Crystals of 5 elements: minimum direct gap and effective electron mass

The table lists the minimum direct gap and effective electron mass of 17 crystals of 5 elements, calculated with PBEsol in GPAW 26.7.0. Unlike the other columns, the mean atomic mass is fixed by the chemical formula.

```
crystal               mean atomic mass (u)  minimum direct gap (eV)  electron mass (mₑ)
AlGaCu2Te2Se2 (C2)                   79.62                      0.4                0.07
CdAg2SiSe2S2 (C2)                    72.29                      0.7                0.12
Li2HgSnSe3S (Cm)                     75.27                      0.9                0.14
Zn2Be2Te2SeS (P3m1)                  64.38                      1.0                0.25
CsKInAgCl6 (P4/nmm)                  60.74                      0.7                0.26
CsRbAgSbCl6 (F-43m)                  66.07                      2.2                0.35
Na2InH4BrO4 (P4/nmm)                 25.73                      3.4                0.41
BaZrSnPbO6 (Pmmm)                    65.05                      3.2                0.45
NaCaHfNbO6 (F-43m)                   43.05                      2.5                0.48
Rb2Ti2Ag2PN3 (Fmm2)                  55.54                      0.6                0.51
ZrZnCu2Se3S (P1)                     69.08                      1.2                0.57
LaLuYScO6 (R3)                       54.37                      3.9                0.58
BaSrHfTiO6 (Pmmm)                    54.73                      2.5                0.61
SrCaTaAlO6 (F-43m)                   43.16                      3.6                0.75
ZrHfTiSiO8 (P2)                      39.47                      2.7                1.02
KLaHfTiO6 (Pmm2)                     50.04                      2.5                1.04
BaSr2TiWO8 (R3m)                     51.71                      3.5                2.50
```

In most cases, a crystal whose mean atomic mass is higher has a smaller effective electron mass. An exception: BaSrHfTiO6, with a higher mean atomic mass than Na2InH4BrO4 (54.73 u against 25.73 u), has an effective electron mass of 0.61 mₑ, which is larger than the 0.41 mₑ of Na2InH4BrO4. ZrZnCu2Se3S and CsKInAgCl6 deviate too: the higher mean atomic mass belongs to ZrZnCu2Se3S (69.08 u, against 60.74 u for CsKInAgCl6), but so does the larger effective electron mass (0.57 mₑ, against 0.26 mₑ). Highest value of effective electron mass: BaSr2TiWO8, 2.50 mₑ. Lowest value: AlGaCu2Te2Se2, 0.07 mₑ. Of the crystals in the table, 3 contain strontium. Their mean effective electron mass is 1.29 mₑ, against 0.45 mₑ for the remaining ones.